Calculated electron affinity, minimum direct gap and surface energy of films that contain gallium

I calculated the electron affinity, minimum direct gap and surface energy for 11 films that contain gallium with PBEsol, using Quantum ESPRESSO 7.5, and list the results below.

\begin{tabular}{lrrrrr}
\hline
crystal & crystal structure & film & electron affinity (eV) & minimum direct gap (eV) & surface energy (J/m²) \\
\hline
Ga2AsN(11-20) & P3m1 & 7.1 Å & 4.4 & 0.6 & 0.13 \\
GaAlSb2(11-20) & R3m & 8.7 Å & 4.1 & 1.0 & 0.59 \\
GaIn2P3(100) & Imm2 & 4.0 Å & 3.7 & 1.8 & 0.59 \\
GaAlAs2(11-20) & R3m & 4.0 Å & 3.8 & 1.8 & 0.61 \\
AlGa2In2As5(11-20) & R3m & 6.2 Å & 4.8 & 0.5 & 0.64 \\
GaP(110) & zinc blende & 15.4 Å & 4.3 & 1.6 & 0.89 \\
GaAlP2(100) & Pmn2\_1 & 5.8 Å & 4.6 & 1.4 & 0.91 \\
Al4GaAs2P3(11-20) & R3m & 5.9 Å & 5.2 & 0.3 & 0.94 \\
Al2GaIn3N6(010) & Cm & 14.9 Å & 4.5 & 0.8 & 1.56 \\
AlGaInN3(11-20) & P3m1 & 9.8 Å & 4.4 & 1.1 & 1.60 \\
GaAlN2(11-20) & P3m1 & 4.7 Å & 3.9 & 1.6 & 2.21 \\
\hline
\end{tabular}

As a rule, a larger electron affinity goes with a smaller minimum direct gap here, with some exceptions. GaAlP2(100) and Ga2AsN(11-20) go against this: GaAlP2(100) has the larger electron affinity of the two (4.6 eV against 4.4 eV), yet its minimum direct gap is larger (1.4 eV against 0.6 eV). Averaged over the 4 crystals that contain arsenic, the minimum direct gap is 0.8 eV. For the rest it is 1.3 eV.